### Maximum atomic spin moment and gap between filled and empty levels of point defects in crystals that contain carbon

We list below the maximum atomic spin moment and gap between filled and empty levels of 20 point defects in crystals that contain carbon. None of these numbers is measured: all come from HSE06@PBE calculations run in GPAW 26.7.0. The atomic positions and cell shapes come from an earlier relaxation with PBEsol.

```
crystal     crystal structure                                                                 defect  max. spin moment of an atom (μB)  gap between filled and empty levels (eV)
KLaC4                      C2                              C vacancy (5-fold site), cell of 23 atoms                              0.45                                     1.448
ZnCdC4S4N4                I-4                                            C vacancy, cell of 27 atoms                              0.41                                     2.186
CO2                      Ima2                                                                6.25% P                              0.35                                     2.625
KSrCO3F                 P-6m2                                              P-doped, cell of 42 atoms                              0.29                                     1.877
NaAlH2CO5                Imma                                              P-doped, cell of 40 atoms                              0.29                                     1.710
CsRbB2C14                Imm2                                            B vacancy, cell of 35 atoms                              0.29                                     1.611
CaCN2                    R-3m  C vacancy, −0.5% biaxial strain in the (0001) plane, cell of 31 atoms                              0.28                                     2.421
AlInTeC                   R3m                                           In vacancy, cell of 27 atoms                              0.23                                     1.148
MgCO3                    R-3c                                              H-doped, cell of 30 atoms                              0.23                                     2.240
HfSiC2                   P3m1                                             La-doped, cell of 48 atoms                              0.21                                     1.103
CsBC7                    Amm2                                            B vacancy, cell of 35 atoms                              0.21                                     1.251
B3PC6N2                    P1                                              O-doped, cell of 48 atoms                              0.20                                     1.224
CsCN                     Amm2                                      C-on-N antisite, cell of 36 atoms                              0.19                                     2.380
Si2CO6                     C2                                              N-doped, cell of 54 atoms                              0.18                                     2.787
SiC                  wurtzite                                       H interstitial, cell of 49 atoms                              0.17                                     1.131
Si2CN4                   Aea2                                      N-on-C antisite, cell of 28 atoms                              0.15                                     2.362
LiC                      Immm                                              B-doped, cell of 32 atoms                              0.14                                     2.026
RbC2N3                   Pbcm                                       N interstitial, cell of 25 atoms                              0.13                                     2.110
LaCO                     C2/m                                              B-doped, cell of 24 atoms                              0.13                                     1.630
CaH2CClO3                C2/m                                      Li interstitial, cell of 33 atoms                              0.11                                     1.113
```

Knowing the maximum atomic spin moment of a crystal in this table tells us little about its gap between filled and empty levels. The maximum atomic spin moment ranges from 0.11 μB for the Li interstitial in CaH2CClO3 up to 0.45 μB for the C vacancy in KLaC4.